This table holds calculated values, not measured ones: the minimum direct gap, formation energy and mean nearest-neighbour distance of 8 crystals of space group Pmm2, obtained with PBE in the unnamed code.

```
crystal       minimum direct gap (eV)  formation energy (eV/atom)  mean nearest-neighbour distance (Å)
BaSrHfTiO6                        2.6                       −3.21                               2.1230
Zr2HfSnO8                         2.4                       −2.91                               2.0631
Zr2HfSiO8                         1.6                       −2.90                               1.9887
HfSi3O8                           3.4                       −2.62                               1.8166
HfSnPb2O6                         2.2                       −1.92                               2.1498
Zn2Cd2GePbO8                      0.2                       −1.19                               2.0305
Zr2HfGeS8                         0.2                       −1.11                               2.4577
SrHgPBr                           1.0                       −0.90                               2.8012
```

On the whole, the formation energy is lower where the minimum direct gap is larger, though not in every case. HfSi3O8 and Zr2HfSnO8 go against this: with 3.4 eV against 2.4 eV, HfSi3O8 has the larger minimum direct gap, while its formation energy (−2.62 eV/atom) is higher than that of Zr2HfSnO8 (−2.91 eV/atom). The highest formation energy in the table belongs to SrHgPBr, at −0.90 eV/atom, and the lowest to BaSrHfTiO6, at −3.21 eV/atom.